The table below lists the density, Young's modulus and band gap of 12 crystals that contain boron. I calculated all values with rev-vdW-DF2 in Quantum ESPRESSO 7.5.

| crystal | structure | density (g/cm³) | Young's modulus (GPa) | band gap (eV) |
|---|---|---|---|---|
| BN | wurtzite | 3.46 | 858.96 | 5.234 |
| BN | zinc blende | 3.47 | 858.12 | 4.536 |
| BN | P-6m2 | 2.32 | 231.91 | 4.331 |
| BN | R3m | 2.32 | 236.34 | 4.086 |
| AlBN2 | Pm | 2.85 | 196.40 | 1.590 |
| GaBAsN | Amm2 | 4.21 | 84.19 | 1.447 |
| AlBAsN | Amm2 | 3.19 | 80.79 | 1.434 |
| BAs | zinc blende | 5.11 | 284.78 | 1.207 |
| BP | wurtzite | 2.96 | 365.14 | 1.035 |
| BP | R3m | 2.16 | 114.14 | 0.810 |
| InBAsN | Amm2 | 4.50 | 56.82 | 0.746 |
| BSb | P-6m2 | 4.78 | 73.18 | 0.150 |

On the whole, band gap rises with Young's modulus in this table, though not in every case. Not every pair fits. The band gap of BP (wurtzite) is smaller than that of AlBN2 (1.035 eV against 1.590 eV), although the Young's modulus of BP (wurtzite) is higher (365.14 GPa against 196.40 GPa). Take the series AlBAsN 80.79 GPa, GaBAsN 84.19 GPa, InBAsN 56.82 GPa. One element goes down its group step by step, yet the Young's modulus does not change in one direction. The highest Young's modulus in the table belongs to BN (wurtzite) (858.96 GPa), the lowest to InBAsN (56.82 GPa).